Crystals that contain platinum: computed densities of states near the Fermi level

Calculations with TPSS in VASP 6.6.1 were carried out for 11 crystals that contain platinum, and the resulting densities of states near the Fermi level are collected in the table. Structural relaxation was done separately with PBEsol, and the relaxed structures were used as input. The column with the mean atomic mass is derived from the formula, not from the calculated results.

```
crystal       structure  DOS within 0.2 eV of the Fermi level (states/eV per atom)  mean atomic mass (u)
PtIrMo6            Pm-3                                                        1.2                 120.4
PtMo3             Pm-3n                                                        1.0                 120.7
Al4Pt2W3           C222                                                        0.7                 116.6
Al2Ni2CuPt        P-4m2                                                        0.6                  71.7
HfPtS4            P-4m2                                                        0.5                  83.6
TiNi2PtSi4           Pm                                                        0.5                  59.1
Ni3Pt2Si3Ge2       P3m1                                                        0.5                  79.6
Co3PtSi4             R3                                                        0.4                  60.5
ZrNi2PtSi4           Pm                                                        0.4                  64.5
MnAl5Co2PtIr         Pm                                                        0.4                  69.5
Al2Cu4Pt            R3m                                                        0.3                  71.9
```

Of all entries, PtIrMo6 has the highest density of states near the Fermi level, at 1.2 states/eV per atom, while Al2Cu4Pt has the lowest density of states near the Fermi level, at 0.3 states/eV per atom. A higher density of states near the Fermi level mostly goes together with a higher mean atomic mass in this table. Exceptions exist, such as TiNi2PtSi4 compared with Al2Cu4Pt. The density of states near the Fermi level of TiNi2PtSi4 (0.5 states/eV per atom) is higher than that of Al2Cu4Pt (0.3 states/eV per atom), but its mean atomic mass (59.1 u) is lower than 71.9 u.